Crystals that contain antimony: maximum zone-centre phonon frequency without LO shift, formation energy and estimated Vickers hardness

For each of 7 crystals that contain antimony, the table gives maximum zone-centre phonon frequency without LO shift, formation energy and estimated Vickers hardness. These are PBE results obtained with the unnamed code.

```
crystal      structure  max. phonon at Γ, no LO shift (cm⁻¹)  formation energy (eV/atom)  estimated Vickers hardness (GPa)
AlGa2In2Sb5        R3m                                 300.5                     −0.1245                              3.50
GaIn2Sb3          Imm2                                 193.0                     −0.1276                              3.28
In2SbP           P-4m2                                 265.4                     −0.1327                              3.57
Al2GaInSb4       P-4m2                                 313.7                     −0.1495                              3.95
Al2SbAs           P3m1                                 344.2                     −0.2866                              4.88
Al4SbAs2P         Amm2                                 379.4                     −0.3992                              5.68
Al4SbAs2P         Pmm2                                 403.3                     −0.4190                              5.76
```

Crystals with a higher maximum zone-centre phonon frequency without LO shift mostly have a higher estimated Vickers hardness as well. The tendency does not hold for AlGa2In2Sb5 and In2SbP. Although the maximum zone-centre phonon frequency without LO shift of AlGa2In2Sb5 (300.5 cm⁻¹) is higher than that of In2SbP (265.4 cm⁻¹), its estimated Vickers hardness (3.50 GPa) is lower than that of In2SbP (3.57 GPa).